Below you will find 16 crystals that contain aluminium. Their volume per atom and effective electron mass were calculated with PBEsol, and the unnamed code was the program used.

```
crystal,structure,volume per atom (Å³),electron mass (mₑ)
Al5InSbAs4P,Cm,24.124,0.149
Al3In2As2P3,Cm,23.221,0.335
Sc3AlBN5,Cm,10.326,0.538
Al7As6P,R3,22.477,0.311
Al5SbAs3P,R3m,23.516,0.325
ScAlAsN,P3m1,17.782,0.848
AlGa3SbAs3,Pmm2,24.083,0.039
AlInC3N6,R3c,12.307,0.944
Al2GaInSbAs3,P1,25.545,0.045
LaAl2FeO6,I-42m,9.984,1.970
ZrAl2O5,Cmcm,11.125,1.461
La2ScAlO6,P2_1/c,11.926,2.345
Al4SnPbO8,Pm,14.126,0.845
Al3AgAs2Se2,P-4m2,23.496,0.121
YAl2Ga3N6,P3m1,12.027,0.240
LaAlO3,cubic perovskite,10.731,0.537
```

Among these crystals, Al2GaInSbAs3 has the largest volume per atom (25.545 Å³). The smallest value, 9.984 Å³, is found for LaAl2FeO6. One trend stands out: when the volume per atom is larger, the effective electron mass is in most cases smaller. Not every pair follows it. Compare AlInC3N6 and LaAlO3: the volume per atom of AlInC3N6 is 12.307 Å³, that of LaAlO3 is 10.731 Å³, but for the effective electron mass we find 0.944 mₑ for AlInC3N6 and 0.537 mₑ for LaAlO3, so the effective electron mass of AlInC3N6 is larger. Of the crystals listed, 8 contain arsenic. Their mean volume per atom is 23.030 Å³, while the others have a mean of 11.569 Å³. Compare La2ScAlO6 and YAl2Ga3N6: their volume per atom is nearly the same (11.926 Å³ and 12.027 Å³), but their effective electron mass differs clearly (2.345 mₑ and 0.240 mₑ).